Computed density and volume per atom in crystals that contain carbon

The following 11 crystals that contain carbon are listed with their density and volume per atom, as calculated with PET-OMat-S in the program UPET 0.3.1. The mean atomic mass in the table is not a result of the calculations but follows directly from the chemical formula.

| crystal | structure | mean atomic mass (u) | density (g/cm³) | volume per atom (Å³) |
|---|---|---|---|---|
| Ti2TaC2N | I4mm | 52.5 | 8.36 | 10.419 |
| Hf4CN2 | Cccm | 107.7 | 13.18 | 13.573 |
| ZrMoC2 | R-3m | 52.8 | 7.61 | 11.523 |
| Zr6AlSiC4 | P-6m2 | 54.2 | 5.76 | 15.626 |
| MgV2C2 | P4mm | 30.0 | 3.48 | 14.335 |
| Zr4Al3C6 | P6_3/mmc | 39.8 | 5.33 | 12.411 |
| Si7C3 | Imm2 | 23.3 | 2.67 | 14.467 |
| Si5Sn2C | Pm | 48.7 | 3.92 | 20.651 |
| NaCNO | R3m | 16.3 | 1.82 | 14.826 |
| KMnCO3F | P-6m2 | 24.7 | 3.00 | 13.663 |
| NaPC | Pmmn | 22.0 | 1.50 | 24.388 |

The largest volume per atom in the table belongs to NaPC (24.388 Å³), the smallest to Ti2TaC2N (10.419 Å³). Crystals with a larger volume per atom tend to have a lower density. One counterexample is Zr6AlSiC4, whose volume per atom of 15.626 Å³ is larger than that of KMnCO3F (13.663 Å³), although its density, 5.76 g/cm³, is higher than the 3.00 g/cm³ of KMnCO3F. Despite a larger volume per atom, Zr6AlSiC4 has the greater density, since its atoms are heavier on average (54.2 u against 24.7 u for KMnCO3F). With density defined as mean atomic mass over volume per atom, the mass difference settles the comparison.